## Calculated band gaps of crystals of space group R-3

For 12 crystals of space group R-3, the table reports the band gaps as calculated with LDA in GPAW 26.7.0. Before these calculations, a relaxation with r2SCAN+rVV10 fixed the crystal structures. Unlike the other columns, the mean atomic mass follows directly from the formula, not from the calculations. The band gaps from LDA usually fall below the measured ones.

| crystal | mean atomic mass (u) | band gap (eV) |
|---|---|---|
| CrF6 | 24 | 1.758 |
| CrSiS3 | 35 | 0.406 |
| SnPS3 | 49 | 1.409 |
| ReCl6 | 57 | 0.000 |
| AlPSe3 | 59 | 0.000 |
| CrSiSe3 | 63 | 0.572 |
| FePSe3 | 65 | 0.000 |
| NiPSe3 | 65 | 0.231 |
| CoPSe3 | 65 | 0.000 |
| HfSnO3 | 69 | 2.150 |
| CrSiTe3 | 93 | 0.466 |
| PbPTe3 | 124 | 0.823 |

The band gap and the mean atomic mass show no clear relation in this table.